Here are mean nearest-neighbour distance, in-plane Young's modulus and minimum direct gap of 6 sheets that contain aluminium. Every number comes from an r2SCAN calculation in VASP.

```json
[
  {"crystal": "AlTe", "mean nearest-neighbour distance (Å)": 2.615, "in-plane Young's modulus (N/m)": 24.9, "minimum direct gap (eV)": 2.18},
  {"crystal": "AlBSb2", "mean nearest-neighbour distance (Å)": 2.262, "in-plane Young's modulus (N/m)": 60.4, "minimum direct gap (eV)": 1.24},
  {"crystal": "Al2TeSe", "mean nearest-neighbour distance (Å)": 2.520, "in-plane Young's modulus (N/m)": 68.2, "minimum direct gap (eV)": 2.50},
  {"crystal": "Al6Te3SeS2", "mean nearest-neighbour distance (Å)": 2.452, "in-plane Young's modulus (N/m)": 71.0, "minimum direct gap (eV)": 2.01},
  {"crystal": "AlN", "mean nearest-neighbour distance (Å)": 1.792, "in-plane Young's modulus (N/m)": 122.7, "minimum direct gap (eV)": 4.17},
  {"crystal": "AlBN2", "mean nearest-neighbour distance (Å)": 1.532, "in-plane Young's modulus (N/m)": 158.4, "minimum direct gap (eV)": 3.90}
]
```

In-plane Young's modulus ranges from 24.9 N/m for AlTe to 158.4 N/m for AlBN2. Crystals with a higher in-plane Young's modulus tend to have a smaller mean nearest-neighbour distance, though not without exceptions. Al2TeSe and AlBSb2 do not fit the tendency. The in-plane Young's modulus of Al2TeSe is higher (68.2 N/m against 60.4 N/m), while its mean nearest-neighbour distance is larger (2.520 Å against 2.262 Å). Mean in-plane Young's modulus: 54.7 N/m for the 3 crystals that contain tellurium, 113.8 N/m for the remaining ones.